## Lattice parameter a and formation energy of crystals of space group P4/mmm that contain nitrogen

For 9 crystals of space group P4/mmm that contain nitrogen, the lattice parameter a and formation energy are given in the following table. The values were obtained from calculations with PW91 in Quantum ESPRESSO. It should be kept in mind that the mean atomic mass follows from the formula and is not a result of the calculations.

| crystal | a (Å) | mean atomic mass (u) | formation energy (eV/atom) |
|---|---|---|---|
| YGaN2 | 3.32 | 46.7 | −0.670 |
| YAlN2 | 3.27 | 36.0 | −1.066 |
| HfTaCN | 3.18 | 96.4 | −1.173 |
| La2PN | 4.05 | 80.7 | −1.209 |
| HfTiCN | 3.14 | 63.1 | −1.397 |
| Y2PN | 3.77 | 55.7 | −1.411 |
| ZrHfCN | 3.27 | 73.9 | −1.434 |
| ZrHfN2 | 3.23 | 74.4 | −1.788 |
| YScN2 | 3.35 | 40.5 | −1.798 |

Of all crystals in the table, La2PN has the largest lattice parameter a, 4.05 Å, while HfTiCN has the smallest lattice parameter a, 3.14 Å. In this table, mean atomic mass and lattice parameter a are not related in any clear way. A mean lattice parameter a of 3.21 Å is found for the 4 crystals that contain hafnium, and one of 3.55 Å for all the others.